Here we consider 8 crystals that contain phosphorus and report their formation energy and volume per atom, which were calculated at the PBEsol level with Quantum ESPRESSO. It should be kept in mind that such calculations say nothing about whether every one of these crystals can be synthesised. Some are known only on paper.

```
crystal            formation energy (eV/atom)  volume per atom (Å³)
TaNbP2O10 (P4mm)                        -2.60                11.912
Ga2InAsP2 (Imm2)                        -0.29                22.573
Ga3In3As5P (P1)                         -0.24                24.842
Li2FeP2Te6 (P312)                       -0.19                25.250
In4Sb2AsP (R3m)                         -0.10                30.540
Cr6Ge5P (R32)                           -0.06                13.093
Cu3P2 (P4_2/nmc)                         0.01                14.672
BP (WC type)                             0.78                10.177
```

The formation energy ranges from -2.60 eV/atom for TaNbP2O10 to 0.78 eV/atom for BP. Knowing the volume per atom of a crystal in this set says little about its formation energy.